## Band gap and ionisation energy for films with (110) faces

For 10 films with (110) faces, the table shows band gap and ionisation energy. These are results of PBE calculations run in GPAW 26.7.0. Crystal structures were relaxed with PBEsol before these calculations.

```
crystal	crystal structure	film	band gap (eV)	ionisation energy (eV)
NaCl(110)	rock salt	21.8 Å	4.4	6.2
CdSe(110)	rock salt	4.0 Å	0.9	5.1
GaAgSe2(110)	I-42d	6.3 Å	1.4	5.7
GaP(110)	zinc blende	7.7 Å	1.3	5.3
AlP(110)	zinc blende	9.7 Å	1.0	5.6
GaCuSe2(110)	I-42d	13.8 Å	0.9	5.0
MgF2(110)	rutile	13.1 Å	6.1	8.9
InAs(110)	–	11 Å, As at the surface	0.7	4.8
Sn(110)	diamond	11.6 Å, H-capped	0.3	4.5
SnS2(110)	I-42d	12.2 Å	1.5	6.5
```

Crystals with a larger band gap mostly have a higher ionisation energy as well. NaCl(110) goes against this. Its band gap is larger than that of SnS2(110) (4.4 eV against 1.5 eV), yet its ionisation energy is lower (6.2 eV against 6.5 eV). The smallest band gap is that of Sn(110), 0.3 eV. The largest is that of MgF2(110), 6.1 eV.